We calculated the shear modulus, bulk modulus and volume per atom of 11 crystals that contain ruthenium with PET-OMat-S in UPET 0.3.1. The table reports the results.

<table>
<tr><th>crystal</th><th>structure</th><th>shear modulus (GPa)</th><th>bulk modulus (GPa)</th><th>volume per atom (Å³)</th></tr>
<tr><td>ZrHfRuN3</td><td>P2_1/m</td><td>115.5</td><td>232.34</td><td>11.498</td></tr>
<tr><td>CaRu2GeO6</td><td>Fm-3m</td><td>41.6</td><td>165.83</td><td>11.977</td></tr>
<tr><td>CoNiPtRu</td><td>Pmmm</td><td>102.7</td><td>208.86</td><td>12.867</td></tr>
<tr><td>Co2NiRuSi8</td><td>I4/mmm</td><td>53.9</td><td>159.24</td><td>13.616</td></tr>
<tr><td>PtRu5</td><td>Pmmm</td><td>170.0</td><td>284.10</td><td>14.089</td></tr>
<tr><td>CoNiRu2Si8</td><td>P4mm</td><td>44.2</td><td>154.71</td><td>14.137</td></tr>
<tr><td>TiRu</td><td>CsCl type</td><td>108.5</td><td>206.38</td><td>14.620</td></tr>
<tr><td>Zr2VRu3Si3</td><td>Amm2</td><td>94.2</td><td>187.19</td><td>15.273</td></tr>
<tr><td>CoNiRuGe6</td><td>Imm2</td><td>30.6</td><td>116.60</td><td>16.045</td></tr>
<tr><td>Al8CoCu2Ru</td><td>I4/mmm</td><td>30.9</td><td>101.91</td><td>16.165</td></tr>
<tr><td>FeRuSb4</td><td>P2_12_12</td><td>68.3</td><td>100.85</td><td>20.987</td></tr>
</table>

As a rule, a larger volume per atom goes with a lower bulk modulus, though the rule need not hold for every pair. Compare PtRu5 with CaRu2GeO6. The volume per atom is 14.089 Å³ for PtRu5 and 11.977 Å³ for CaRu2GeO6. The bulk modulus, however, is 284.10 GPa for PtRu5 and 165.83 GPa for CaRu2GeO6, so it is higher for PtRu5. The volume per atom ranges from 11.498 Å³ for ZrHfRuN3 to 20.987 Å³ for FeRuSb4. The volume per atom hardly separates PtRu5 (14.089 Å³) from CoNiRu2Si8 (14.137 Å³). The bulk modulus does, with 284.10 GPa against 154.71 GPa.